Calculations with MACE-MPA-0 in MACE 0.3.16 supplied the density and volume per atom of the 7 crystals of space group Immm that contain sulfur shown in the table. The column for mean atomic mass reflects only the formula of each crystal, not any calculated property.

| crystal | density (g/cm³) | mean atomic mass (u) | volume per atom (Å³) |
|---|---|---|---|
| VGe3S8 | 3.70 | 43.8 | 19.7 |
| CaS2 | 2.43 | 34.7 | 23.7 |
| Sr2CuS3 | 3.83 | 55.8 | 24.2 |
| TaNbS5 | 4.08 | 62.0 | 25.2 |
| Sn3SeS2 | 5.30 | 83.2 | 26.0 |
| SrS2 | 3.07 | 50.6 | 27.3 |
| BaS2 | 3.50 | 67.2 | 31.9 |

The volume per atom is largest for BaS2, with 31.9 Å³, and smallest for VGe3S8, with 19.7 Å³. Crystals with a higher mean atomic mass generally have a larger volume per atom as well. One departure from the trend concerns TaNbS5 and SrS2. The mean atomic mass is 62.0 u for TaNbS5 and 50.6 u for SrS2, while the volume per atom is 25.2 Å³ and 27.3 Å³ respectively, so the volume per atom of TaNbS5 is smaller. Replacing one element by the heavier members of its group raises the volume per atom at every step: CaS2 23.7 Å³, SrS2 27.3 Å³, BaS2 31.9 Å³.